## A table of crystals that contain hafnium with their formation energy, mean nearest-neighbour distance and density

Below are the formation energy, mean nearest-neighbour distance and density of 17 crystals that contain hafnium. We calculated them with PBE, using VASP.

```
crystal	formation energy (eV/atom)	mean nearest-neighbour distance (Å)	density (g/cm³)
Zr3HfAl4N8 (P-3m1)	-1.151	2.1382	6.6
Hf3NbS8 (P-4m2)	-1.110	2.5167	6.1
CaHfTa2O8 (P2)	-3.136	1.9831	7.7
HfAlN (P31m)	-0.636	2.1203	9.0
Hf2TiGeO8 (P2)	-2.911	1.9446	6.6
Hf3TiCN3 (P4mm)	-1.572	2.1920	11.5
Rb2HfI5Cl (I4mm)	-1.450	3.0386	4.3
HfWCN (R3m)	-0.700	2.2049	14.4
HfZnIn2O6 (P-6m2)	-1.909	2.0667	7.1
ScZr2HfCu4Si8 (I4mm)	-0.481	2.5497	5.9
LiHfGa (P-6m2)	-0.221	2.6711	8.3
HfCoNi (Imma)	-0.415	2.5625	12.1
HfNbPb2O6 (P4/mmm)	-2.269	2.2187	9.3
HfSO (half-Heusler)	-1.843	2.4838	8.0
Hf2Ti3Mo3N8 (Pm)	-1.163	2.1131	8.9
HfGe3Sn4 (P3m1)	0.241	2.6919	5.8
HfZnSb2 (R3m)	0.097	2.7295	6.3
```

The largest mean nearest-neighbour distance belongs to Rb2HfI5Cl, with 3.0386 Å. The smallest mean nearest-neighbour distance belongs to Hf2TiGeO8, with 1.9446 Å. Crystals with a larger mean nearest-neighbour distance tend to have a higher formation energy as well. The rule is not strict. Rb2HfI5Cl is an exception. Its mean nearest-neighbour distance is larger than that of HfAlN (3.0386 Å against 2.1203 Å). Yet its formation energy is lower: -1.450 eV/atom against -0.636 eV/atom.